**On the gap between filled and empty levels and substitution energy of point defects in crystals that contain chlorine**

We calculated the gap between filled and empty levels and substitution energy of 11 point defects in crystals that contain chlorine with PBE+D3(BJ), using GPAW, and the results are given below.

```
crystal         crystal structure                                                                defect  gap between filled and empty levels (eV)  substitution energy (eV)
MgCl2                   CdI2 type                                            Au-doped, cell of 27 atoms                                       0.2                      5.85
MgZnCl4                      C2/m   Bi-doped, +1.6% biaxial strain in the (100) plane, cell of 36 atoms                                       0.7                      4.91
HfCl4                        P2/c                                            Se-doped, cell of 30 atoms                                       0.8                      2.79
ZnCl2                    P4_2/nmc                                            Sb-doped, cell of 24 atoms                                       0.7                      2.76
ZrPCl                        P3m1  Se-doped, +2.4% biaxial strain in the (0001) plane, cell of 27 atoms                                       0.0                      1.63
WMoP2Cl2                     P3m1                                            Se-doped, cell of 24 atoms                                       0.0                      0.50
ZrNCl                        R-3m                                            Br-doped, cell of 24 atoms                                       1.7                      0.36
CdCl2                        R-3m                                            Zn-doped, cell of 36 atoms                                       3.5                      0.10
Cu2BrCl                    P4_2cm                                            Ag-doped, cell of 32 atoms                                       1.9                     -0.08
Al2Cu2Bi2S3Cl8             P6_3/m                                            Pb-doped, cell of 34 atoms                                       0.0                     -0.25
TiAsCl                       P3m1    Sc-doped, −1% biaxial strain in the (0001) plane, cell of 27 atoms                                       0.0                     -0.65
```

In this set, the gap between filled and empty levels did not follow the substitution energy in any recognisable pattern.